# Point defects in crystals that contain antimony, maximum shift of a host atom and defect formation energy

For 12 point defects in crystals that contain antimony we now have maximum shift of a host atom and defect formation energy, calculated at the r2SCAN level in the unnamed code. They are all in the table.

| crystal | crystal structure | defect | max. shift of a host atom (Å) | defect formation energy (eV) |
|---|---|---|---|---|
| La2CdNiSb4 | P-4m2 | Ni-on-Sb antisite (site 2 of 3), cell of 32 atoms | 0.33 | 1.641 |
| CoSbS | P2_13 | Sb-on-Co antisite, cell of 24 atoms | 0.38 | 3.152 |
| Al2Ga3InSb6 | Cm | In-on-Sb antisite (site 3 of 4), cell of 36 atoms | 0.07 | 1.787 |
| Al4SbAs2P | P-42m | As vacancy, cell of 63 atoms | 0.42 | 3.846 |
| GaIn2Sb3 | P3m1 | Sb vacancy (next to 1 Ga and 3 In), cell of 23 atoms | 0.42 | 2.416 |
| ScPd6Sb | P4/mmm | Sb-on-Sc antisite, cell of 32 atoms | 0.05 | 2.005 |
| SrZnSbF | P4/nmm | Zn interstitial, cell of 33 atoms | 0.61 | 2.489 |
| AlInSbN | P3m1 | N vacancy, cell of 35 atoms | 0.85 | 0.589 |
| In5Sb2AsP2 | Cm | In vacancy (site 2 of 5), cell of 29 atoms | 2.36 | 2.912 |
| Al6SbAs5 | P3m1 | As vacancy (site 2 of 5), cell of 47 atoms | 0.43 | 4.320 |
| TaRuSb | half-Heusler | Ta interstitial, cell of 25 atoms | 0.09 | 2.975 |
| Hf2InPt2Sb | I-42d | In vacancy, cell of 23 atoms | 0.09 | 3.954 |

We see no clear connection between maximum shift of a host atom and defect formation energy for these crystals. On average, the defect formation energy is 3.693 eV for the 3 crystals that contain arsenic and 2.334 eV for the others.

The defect energies listed are for neutral defects, with the pure elements as the source and sink of atoms.